## Computed values of mean nearest-neighbour distance, Young's modulus, formation energy and bulk modulus for crystals of space group Amm2

In the table I have put together the mean nearest-neighbour distance, Young's modulus, formation energy and bulk modulus of 12 crystals of space group Amm2. I calculated every value myself in MACE at the MACE-MPA-0 level.

\begin{tabular}{lrrrr}
\hline
crystal & mean nearest-neighbour distance (Å) & Young's modulus (GPa) & formation energy (eV/atom) & bulk modulus (GPa) \\
\hline
Ti3Cd2Ni3Si & 2.48 & 100.48 & -0.31 & 118.2 \\
Pd5PtSi3 & 2.46 & 139.31 & -0.70 & 183.1 \\
TaNbW & 2.80 & 171.31 & -0.05 & 239.0 \\
ScVSi2Ge2 & 2.56 & 175.45 & -0.28 & 100.6 \\
ScTaGe2O6 & 1.95 & 82.99 & -2.41 & 93.3 \\
FeCoP & 2.21 & 233.99 & -0.51 & 197.9 \\
Ti3MoCN3 & 2.09 & 364.40 & -1.24 & 240.6 \\
Y2Mn2AlSb & 2.79 & 84.44 & -0.34 & 53.3 \\
Mg2Cd2SeS3 & 2.52 & 41.78 & -1.00 & 49.9 \\
Ni3Ag3Sn2 & 2.70 & 75.00 & 0.05 & 98.7 \\
Ni2Pt4Si3 & 2.39 & 100.55 & -0.57 & 172.5 \\
W2Mo2Si5Ge3 & 2.61 & 397.64 & -0.26 & 225.0 \\
\hline
\end{tabular}

There is a rough trend in the table. The crystals with a higher formation energy usually also have a larger mean nearest-neighbour distance. An example that breaks the pattern is FeCoP compared with Mg2Cd2SeS3. Its formation energy (−0.51 eV/atom) is higher than that of Mg2Cd2SeS3 (−1.00 eV/atom), and still its mean nearest-neighbour distance (2.21 Å) is smaller than the 2.52 Å of Mg2Cd2SeS3. I found the highest formation energy for Ni3Ag3Sn2, at 0.05 eV/atom, while the lowest belongs to ScTaGe2O6, at −2.41 eV/atom.